Each of the 16 crystals of three elements in the table was calculated with PBEsol in VASP, and the rows give the resulting linear thermal expansion coefficient at 300 K and lattice thermal conductivity at 300 K.

```
crystal                linear thermal expansion at 300 K (×10⁻⁶/K)  lattice thermal conductivity at 300 K (W/(m K))
MgPb2Se3 (P-3m1)                                              17.9                                                1
YTlSe2 (R-3m)                                                 17.5                                                2
RbLaSe2 (R-3m)                                                16.1                                                2
CaMg2Bi2 (P-3m1)                                              15.5                                                4
RbLaO2 (R-3m)                                                 13.6                                                4
Zn4Se3O (P-43m)                                                7.5                                                7
MgCd2S3 (P3m1)                                                 3.5                                               10
ZnCd2S3 (Imm2)                                                 4.9                                               11
CaMg3O4 (Pm-3m)                                               13.5                                               14
TiPtSn (half-Heusler)                                          7.2                                               19
ZnBeS2 (R3m)                                                   6.9                                               28
GaAl3As4 (P-43m)                                               4.4                                               39
Al3AsP2 (Imm2)                                                 3.2                                               41
Al3P2N (Cmc2_1)                                                3.0                                               46
Ga3InP4 (I-42m)                                                4.6                                               48
Be4Te3Se (P-43m)                                               7.4                                               49
```

In most pairs of crystals, the one with the larger linear thermal expansion coefficient at 300 K has the lower lattice thermal conductivity at 300 K. The tendency does not hold for Be4Te3Se compared with MgCd2S3. With 7.4 ×10⁻⁶/K its linear thermal expansion coefficient at 300 K is larger than the 3.5 ×10⁻⁶/K of MgCd2S3, while its lattice thermal conductivity at 300 K of 49 W/(m K) is higher than 10 W/(m K).

The largest linear thermal expansion coefficient at 300 K in this set belongs to MgPb2Se3 (17.9 ×10⁻⁶/K) and the smallest to Al3P2N (3.0 ×10⁻⁶/K). Averaged over the 3 crystals that contain aluminium, the linear thermal expansion coefficient at 300 K is 3.5 ×10⁻⁶/K, and over the remaining ones it is 10.5 ×10⁻⁶/K. With a linear thermal expansion coefficient at 300 K of 7.5 ×10⁻⁶/K for Zn4Se3O and 7.4 ×10⁻⁶/K for Be4Te3Se, the two crystals are almost alike in this respect, yet their lattice thermal conductivity at 300 K differs markedly, 7 W/(m K) compared with 49 W/(m K).